Results for bismuth-doped crystals: substitution energy, density of states near the Fermi level and distance to the site's neighbours

This table contains 10 bismuth-doped crystals. Their substitution energy, density of states near the Fermi level and distance to the site's neighbours were not taken from experiment but calculated with PBEsol in the unnamed plane-wave code.

| crystal | crystal structure | defect | substitution energy (eV) | DOS within 0.4 eV of the Fermi level (states/eV per atom) | mean distance to neighbours (Å) |
|---|---|---|---|---|---|
| In | I4/mmm | Bi-doped, cell of 32 atoms | 0.1 | 0.41 | 3.36 |
| Au5Sn | R32 | Bi-doped, cell of 24 atoms | 0.7 | 0.30 | 3.00 |
| Si5Ge6Pb | P3m1 | Bi-doped, cell of 36 atoms | 1.0 | 0.28 | 2.86 |
| WSi2 | I4/mmm | Bi-doped, cell of 48 atoms | 4.4 | 0.15 | 2.74 |
| FeNi3 | Cu3Au type | Bi-doped, cell of 32 atoms | 2.3 | 0.96 | 2.62 |
| Ni3Si | Cu3Au type | Bi-doped, cell of 32 atoms | 3.2 | 0.59 | 2.58 |
| FeCo | CsCl type | Bi-doped, cell of 32 atoms | 2.2 | 0.92 | 2.56 |
| Nb2C | CdI2 type | Bi-doped, cell of 27 atoms | 3.8 | 0.43 | 2.54 |
| TaSi4C5 | P3m1 | Bi-doped, cell of 40 atoms | 4.0 | 0.18 | 2.39 |
| VSiC2 | P3m1 | Bi-doped, cell of 48 atoms | 3.7 | 0.38 | 2.31 |

The distance to the site's neighbours and the substitution energy largely run in opposite directions: the higher the substitution energy, the smaller the distance to the site's neighbours in most cases. An exception to this tendency is Bi-doped WSi2: its substitution energy is higher than that of Bi-doped FeCo (4.4 eV against 2.2 eV), yet its distance to the site's neighbours is larger (2.74 Å against 2.56 Å).

A mean distance to the site's neighbours of 2.41 Å is obtained for the 3 crystals that contain carbon, compared with 2.82 Å for the others. The largest distance to the site's neighbours in the table is found for Bi-doped In (3.36 Å), the smallest for Bi-doped VSiC2 (2.31 Å).